Listed below are 14 crystals of space group P4/mmm together with their Fermi velocity, shear modulus and Debye temperature, each obtained from a PBEsol calculation in CP2K 2026.2.

```
crystal   mean Fermi velocity (×10⁵ m/s)  shear modulus (GPa)  elastic Debye temperature (K)
TaCo2Ir                             3.19                166.6                            457
TaPt                                6.40                132.8                            343
ScAlAs2                             5.87                 43.5                            375
HfZn2Ge                             7.26                 54.5                            309
TiAlPt2                             3.76                 84.1                            344
PtGeTeSe                            9.96                 43.5                            261
TiCo2Ir                             3.10                142.0                            491
AuPd2Sn                             4.34                 38.0                            224
NbCo2Ru                             3.36                139.7                            525
HfTaC2                              8.12                225.5                            588
HfAl                                5.21                 65.1                            333
ZrAg                                5.32                 36.0                            256
CuPd2Sn                             6.82                 51.3                            296
AuSn                               12.02                  8.5                            102
```

At 588 K, the Debye temperature of HfTaC2 exceeds that of every other entry, and at 102 K, the Debye temperature of AuSn is below all the rest. There is a general tendency for the Debye temperature to be higher where the shear modulus is higher, although the pattern is not strict.

An exception is HfAl compared with ScAlAs2: although the shear modulus of HfAl is higher (65.1 GPa against 43.5 GPa), its Debye temperature is lower (333 K against 375 K). If the table is divided according to whether the crystals contain tin, the 3 that do have a mean Debye temperature of 207 K and the rest 389 K.